Calculated density of states near the Fermi level and distance to the site's neighbours of point defects in crystals that contain aluminium

Calculations with PBE in VASP 6.6.1 give the density of states near the Fermi level and distance to the site's neighbours for each of the 11 point defects in crystals that contain aluminium in the table.

\begin{tabular}{lrrrr}
\hline
crystal & crystal structure & defect & DOS within 0.4 eV of the Fermi level (states/eV per atom) & mean distance to neighbours (Å) \\
\hline
Al10WMo & P312 & Ga-doped, cell of 36 atoms & 0.19 & 2.800 \\
ScAlAs2 & R-3m & 25\% S & 0.38 & 2.740 \\
Al3B4PN6 & Imm2 & 8.33\% C & 0.11 & 1.656 \\
BaZrAl4Ge4 & P2/m & 25\% In & 0.43 & 2.733 \\
Al13Os4 & C2/m & 7.69\% Ga & 0.25 & 2.760 \\
Al3Ni2 & P-3m1 & Si-doped, cell of 30 atoms & 0.27 & 2.372 \\
Al3Ag & C2/m & Ge-doped, cell of 36 atoms & 0.36 & 2.909 \\
ZrAl3 & I4/mmm & 25\% Ta & 0.28 & 2.876 \\
Ca3Hf3Al2C2 & P-4m2 & 16.7\% W & 0.47 & 2.186 \\
Al3Ni & Pnma & 8.33\% Ga & 0.28 & 2.742 \\
Nb2AlC & P6\_3/mmc & Cd-doped, −0.75\% biaxial strain in the (0001) plane, cell of 32 atoms & 0.39 & 3.017 \\
\hline
\end{tabular}

Comparing the density of states near the Fermi level with the distance to the site's neighbours, no clear pattern appears in these data.